This table gives calculated values of the minimum direct gap, ionisation energy and electron affinity for 7 sheets that contain selenium, with every calculation done in VASP at the HSE06 level. All calculations were done on structures that had previously been relaxed with PBE+D3(BJ).

| crystal | form | minimum direct gap (eV) | ionisation energy (eV) | electron affinity (eV) |
|---|---|---|---|---|
| ZrSe2 | 3 layers | 1.797 | 6.0 | 5.08 |
| Bi2Te2Se | parallel, Te over Bi | 1.044 | 5.4 | 4.43 |
| InSe | turned 180°, Se over In | 1.885 | 6.1 | 4.27 |
| LiHf2CuSe5 | 2 layers | 1.087 | 5.2 | 4.08 |
| MoSe2 | 5 layers | 2.045 | 5.3 | 3.99 |
| GeAsSe | 2 layers | 2.555 | 6.1 | 3.70 |
| WSe2 | 4 layers | 2.055 | 5.2 | 3.70 |

Of all the crystals in the table, GeAsSe has the largest minimum direct gap at 2.555 eV, while Bi2Te2Se has the smallest minimum direct gap at 1.044 eV. There is a tendency in the table for a larger minimum direct gap to go together with a smaller electron affinity, even if not every crystal fits it. One exception can be seen when comparing ZrSe2 with Bi2Te2Se. Although ZrSe2 has the larger minimum direct gap (1.797 eV against 1.044 eV), its electron affinity of 5.08 eV is larger than that of Bi2Te2Se, which is 4.43 eV.